For 9 films that contain vanadium I give here the minimum direct gap, surface energy and electron affinity. The values come from my own calculations with r2SCAN, run in the unnamed code.

| crystal | crystal structure | film | minimum direct gap (eV) | surface energy (J/m²) | electron affinity (eV) |
|---|---|---|---|---|---|
| Ca2VN3(001) | C2/c | 11.5 Å | 1.905 | 1.20 | 2.7 |
| YVO4(101) | I4_1/a | 13.7 Å | 3.342 | 1.10 | 2.8 |
| LuVO4(110) | I4_1/amd | 10.0 Å | 3.063 | 0.96 | 4.9 |
| ScVO4(101) | I4_1/a | 13.2 Å | 2.931 | 0.93 | 3.9 |
| TaVO5(010) | P2_1/m | 5.6 Å | 2.606 | 0.61 | 4.8 |
| NbVO5(010) | Cm | 5.5 Å | 2.261 | 0.59 | 4.7 |
| V2Cd2O7(110) | C2/m | 5.5 Å | 3.107 | 0.57 | 4.6 |
| V2O5(100) | Pmmn | 3.5 Å | 2.933 | 0.46 | 5.2 |
| BiVO4(101) | I4_1/a | 14.0 Å | 2.710 | 0.42 | 3.6 |

I find no clear connection between electron affinity and minimum direct gap among these crystals. Of the crystals listed, YVO4(101) has the largest minimum direct gap, 3.342 eV, and Ca2VN3(001) the smallest, 1.905 eV.